Calculated maximum gap near the Fermi level and maximum atomic spin moment for point defects in crystals that contain titanium

Each row is one of 12 point defects in crystals that contain titanium, with its calculated maximum gap near the Fermi level and maximum atomic spin moment. The method was LAK, and the program was VASP. All crystal structures had been relaxed with PBEsol before these calculations.

```
crystal,crystal structure,defect,max. gap near the Fermi level (eV),max. spin moment of an atom (μB)
TiMnO3,R3c,"Mn vacancy, cell of 39 atoms",0.6,4.401
TiGeO4,Cmmm,"Ti vacancy, cell of 23 atoms",2.5,0.645
Zr3TiO8,I-42m,"H interstitial, cell of 25 atoms",3.7,0.639
Mg2Ti3O8,P6_3mc,"Mg vacancy (4-fold site), cell of 25 atoms",1.9,0.584
Ti4PbP6O24,R-3,"Ti vacancy (site 2 of 2), cell of 34 atoms",2.5,0.582
BaSrZrTiO6,F-43m,16.7% N,0.6,0.569
HfTi3O8,Cmmm,12.5% N,1.3,0.558
TiO2,P4_2/mnm,"25% Ta, −1% biaxial strain in the (001) plane",2.7,0.363
Ti2SiGeO8,Immm,"Ta-doped, cell of 36 atoms",1.7,0.273
ZrTiO4,I-4m2,"Bi-doped, −1% biaxial strain in the (001) plane, cell of 30 atoms",1.4,0.175
MgTiB2O6,R-3,"Bi-doped, cell of 40 atoms",1.5,0.147
TiSiC2,P6_3mc,"Sc-doped, cell of 32 atoms",1.4,0.143
```

Maximum atomic spin moment and maximum gap near the Fermi level show no clear relation in this table. The maximum atomic spin moment ranges from 0.143 μB for Sc-doped TiSiC2 to 4.401 μB for the Mn vacancy in TiMnO3.